Values of band gap and effective hole mass were calculated for 8 crystals of space group Pm using LDA in SIESTA 5.4.2 and are tabulated here. All structures had previously been relaxed with r2SCAN+D3(BJ).

```
crystal     band gap (eV)  hole mass (mₑ)
WMoTeS3             0.849             0.9
Mo4Te6SeS           0.320             1.4
Mo4Te3SeS4          0.705             1.2
WMoSe2S2            0.809             0.9
Sb4Se3S3            0.853             1.0
ZrPtSe2S2           0.357             0.7
Mo4Se7S             0.781             0.9
Hf2Se3S             0.450             0.3
```

Sorting by band gap does not produce any recognizable order in the effective hole mass.

With LDA, calculated band gaps usually fall below the measured ones.